### Band gaps of crystals of space group R-3m that contain oxygen

I calculated the band gaps of 8 crystals of space group R-3m that contain oxygen with PBE+D3(BJ), running GPAW, and set out the values in the table below. Note that only the mean atomic mass is not calculated here: it is determined by the formula.

```
crystal    mean atomic mass (u)  band gap (eV)
VMn3O8                     28.6          0.000
InCuO2                     52.6          0.351
Ta2Mo2O11                  48.7          2.619
Rb2Sn2O3                   65.2          1.072
K2Sn2O3                    51.9          1.070
Ta2W2O11                   60.4          2.844
Mn3CrO8                    28.7          0.000
CrCo3O8                    29.7          0.000
```

On the whole, crystals with a larger band gap also have a higher mean atomic mass, although the rule is not without exceptions. I note an exception in Ta2Mo2O11 and InCuO2. Although Ta2Mo2O11 has a larger band gap (2.619 eV) than InCuO2 (0.351 eV), its mean atomic mass of 48.7 u is lower than the 52.6 u found for InCuO2.

Band gaps calculated with PBE+D3(BJ) are usually smaller than measured ones.